Using the unnamed code and r2SCAN+D3(BJ), we calculated the mean nearest-neighbour distance and band gap of 11 crystals that contain nitrogen, and the table that follows lists them for each crystal.

```
crystal,structure,mean nearest-neighbour distance (Å),band gap (eV)
MoN,P6_3mc,2.14,0.000
ScGaIn2N4,I-4,2.03,1.921
Al4GaN5,R-3m,2.02,4.071
InBPN,P-6m2,1.97,0.425
Na3V6N11,P4bm,1.90,1.035
AlGa2BN4,Pmm2,1.69,2.656
GaB3AsN3,Pmm2,1.56,1.115
Te3C4N5,P-1,1.54,0.000
HgH4C3NF2,P-1,1.43,2.773
FeSn2C6N6,P-3,1.36,3.807
H3C4S2NO,P-1,1.29,1.299
```

The mean nearest-neighbour distance ranges from 1.29 Å for H3C4S2NO up to 2.14 Å for MoN. A plot of the mean nearest-neighbour distance against the band gap would show the points scattered without a clear trend. The calculations cannot tell us whether each of these crystals can be made, and a few of them exist only on paper.